**Calculated outward shift of the neighbours, maximum shift of a host atom and gap between filled and empty levels, point defects in crystals that contain sulfur**

The table lists the outward shift of the neighbours, maximum shift of a host atom and gap between filled and empty levels of 20 point defects in crystals that contain sulfur. All values were calculated with PBE+D3(BJ) in VASP.

| crystal | crystal structure | defect | mean outward shift of neighbours (Å) | max. shift of a host atom (Å) | gap between filled and empty levels (eV) |
|---|---|---|---|---|---|
| W2Mo2Se5S3 | P3m1 | S-on-Mo antisite (next to 6 Se), cell of 36 atoms | 0.14 | 0.24 | 0.000 |
| GeSnSeS3 | P3m1 | S vacancy (site 1 of 3), cell of 23 atoms | 0.11 | 0.45 | 0.000 |
| Ga4TeSe2S | P3m1 | Ga-on-S antisite, cell of 32 atoms | 0.05 | 0.14 | 0.000 |
| In2SeS | P-3m1 | S-on-In antisite (next to 1 In and 3 S), cell of 32 atoms | 0.03 | 0.68 | 0.000 |
| MoSeS | P-6m2 | Se-on-S antisite, cell of 24 atoms | 0.03 | 0.03 | 0.700 |
| W2Se3S | C2/m | Se-on-S antisite, cell of 24 atoms | 0.03 | 0.04 | 0.826 |
| W4SeS7 | Pm | Se-on-S antisite (site 5 of 7), cell of 24 atoms | 0.02 | 0.02 | 0.839 |
| W3MoS8 | P-6m2 | S-on-W antisite (site 2 of 2), cell of 48 atoms | 0.01 | 0.06 | 0.137 |
| WMoSeS3 | P3m1 | W vacancy, cell of 23 atoms | 0.01 | 0.08 | 0.000 |
| WMo3S8 | Pmm2 | W-on-Mo antisite (site 3 of 3), cell of 24 atoms | 0.00 | 0.00 | 0.773 |
| W3MoSe6S2 | Pm | Mo-on-W antisite (site 2 of 3), cell of 24 atoms | 0.00 | 0.01 | 0.784 |
| Bi3SbTe5S | Cm | Bi vacancy (site 3 of 3), cell of 29 atoms | -0.01 | 0.31 | 0.000 |
| W4Se5S3 | P3m1 | W vacancy (site 1 of 4), cell of 35 atoms | -0.01 | 0.13 | 0.000 |
| MoS2 | P6_3/mmc | S vacancy, +2.4% biaxial strain in the (0001) plane, cell of 23 atoms | -0.02 | 0.05 | 0.030 |
| Mo4SeS7 | Pm | S vacancy (site 5 of 7), cell of 23 atoms | -0.03 | 0.04 | 0.188 |
| Mo4Se3S5 | P3m1 | Se vacancy (site 3 of 3), cell of 35 atoms | -0.03 | 0.03 | 0.177 |
| Bi2Sb2Se3S3 | R3m | Se-on-Bi antisite (next to 3 S and 3 Se), cell of 30 atoms | -0.09 | 0.31 | 0.000 |
| SnSeS | P2_1/m | S-on-Sn antisite, cell of 24 atoms | -0.10 | 0.18 | 0.711 |
| ZnCdP2S6 | C2 | P vacancy, cell of 29 atoms | -0.38 | 1.68 | 0.286 |
| Ga4Te3S | P3m1 | Ga vacancy (site 1 of 4), −2% biaxial strain in the (0001) plane, cell of 31 atoms | -0.56 | 1.15 | 0.000 |

In this set, the maximum shift of a host atom did not follow the outward shift of the neighbours in any clear way. Averaged over the 14 crystals that contain selenium, the outward shift of the neighbours was 0.01 Å. For the remaining crystals the mean was -0.16 Å.